## Results for crystals that contain magnesium: formation energy, volume per atom, band gap and density

The table lists formation energy, volume per atom, band gap and density for 10 crystals that contain magnesium. We compute all values with r2SCAN in GPAW 26.7.0.

| crystal | formation energy (eV/atom) | volume per atom (Å³) | band gap (eV) | density (g/cm³) |
|---|---|---|---|---|
| MgZnO2 (P3m1) | -2.245 | 11.8 | 2.3 | 4.278 |
| MgCO3 (R-3c) | -2.222 | 9.3 | 5.8 | 3.010 |
| MgPb2TeSe2 (I4/mmm) | -0.782 | 28.3 | 0.8 | 7.074 |
| CsNaMgSe2 (P-4m2) | -0.969 | 32.5 | 1.9 | 3.456 |
| Mg4WSiO8 (P3m1) | -2.514 | 11.1 | 0.0 | 4.666 |
| Mg2AlCuSe4 (I-42m) | -1.098 | 24.0 | 1.9 | 3.942 |
| Mg2ZnAl3Sb3Te3 (Cm) | -0.546 | 30.6 | 1.9 | 4.268 |
| MgAlAu2 (P6_3/mmc) | -0.537 | 18.0 | 0.0 | 10.267 |
| Mg3Zn3Se4O2 (R32) | -1.085 | 19.6 | 0.0 | 4.359 |
| SrMg2As2 (P-3m1) | -1.163 | 25.1 | 1.7 | 3.788 |

The density spans from 3.010 g/cm³ for MgCO3 to 10.267 g/cm³ for MgAlAu2. The density and the band gap tend to move in opposite directions: a higher density usually comes with a smaller band gap. Not every pair follows the pattern. For MgZnO2 and SrMg2As2, the densities are 4.278 g/cm³ and 3.788 g/cm³, so MgZnO2 has the higher density, yet the band gaps are 2.3 eV and 1.7 eV, and the band gap of MgZnO2 is the larger one.